The table lists mean nearest-neighbour distance, density and formation energy for 9 crystals that contain hafnium. All values were calculated with PBEsol in VASP.

```
crystal        structure  mean nearest-neighbour distance (Å)  density (g/cm³)  formation energy (eV/atom)
HfTiC2              Cmmm                               2.1743             8.96                       -0.07
HfTiTe4               Pc                               2.7683             7.74                       -0.57
HfHgCO              P3m1                               2.0259            10.12                       -0.59
ZrHfAl2Ni2         P-62m                               2.5492             7.93                       -0.66
HfTiTa4Nb4C10       P2/m                               2.2096            10.88                       -0.73
Hf2TaNbN4           P3m1                               2.1993            13.13                       -1.60
MgHfN2          I4_1/amd                               2.1838             8.72                       -1.64
Hf2NbN3           I4/mmm                               2.1909            12.29                       -1.74
HfSiO4           P-42_1m                               1.8345             7.48                       -3.08
```

For Hf2TaNbN4 the density is 13.13 g/cm³, the highest value here. For HfSiO4 it is 7.48 g/cm³, the lowest value. The density does not follow the mean nearest-neighbour distance in any clear way in these data. With 2.1993 Å and 2.1838 Å, the mean nearest-neighbour distances of Hf2TaNbN4 and MgHfN2 nearly match. Their densities, 13.13 g/cm³ and 8.72 g/cm³, do not. Mean density: 12.10 g/cm³ for the 3 crystals that contain niobium, 8.49 g/cm³ for the rest.